**Effective electron masses for a set of crystals of space group Cm**

The table below lists the effective electron masses of 11 crystals of space group Cm, calculated with LDA in VASP 6.6.1. The geometries were not relaxed in these calculations but taken from an earlier relaxation with PBEsol. The mean atomic mass is derived from the formula alone and does not come from the calculations.

| crystal | electron mass (mₑ) | mean atomic mass (u) |
|---|---|---|
| In5BP6 | 0.073 | 64.2 |
| Zn3HgSe4 | 0.045 | 89.1 |
| Al5BP6 | 0.333 | 27.6 |
| Al3GaO6 | 0.357 | 24.7 |
| Al2In6SbAsP6 | 0.060 | 70.3 |
| ScAl3B2N6 | 1.989 | 19.3 |
| Si9Ge | 0.258 | 32.5 |
| Sc2FeBiO6 | 4.726 | 45.1 |
| AlInO3 | 0.265 | 38.0 |
| GaInO3 | 0.185 | 46.5 |
| ScAlO3 | 0.781 | 24.0 |

Crystals with a higher mean atomic mass tend to have a smaller effective electron mass. Comparing Sc2FeBiO6 with Al5BP6 gives a counterexample. The mean atomic mass is higher for Sc2FeBiO6 (45.1 u against 27.6 u), while the effective electron mass is larger (4.726 mₑ against 0.333 mₑ). The mean effective electron mass is 2.499 mₑ among the 3 crystals that contain scandium and 0.197 mₑ among those that do not. The effective electron mass ranges from 0.045 mₑ for Zn3HgSe4 to 4.726 mₑ for Sc2FeBiO6.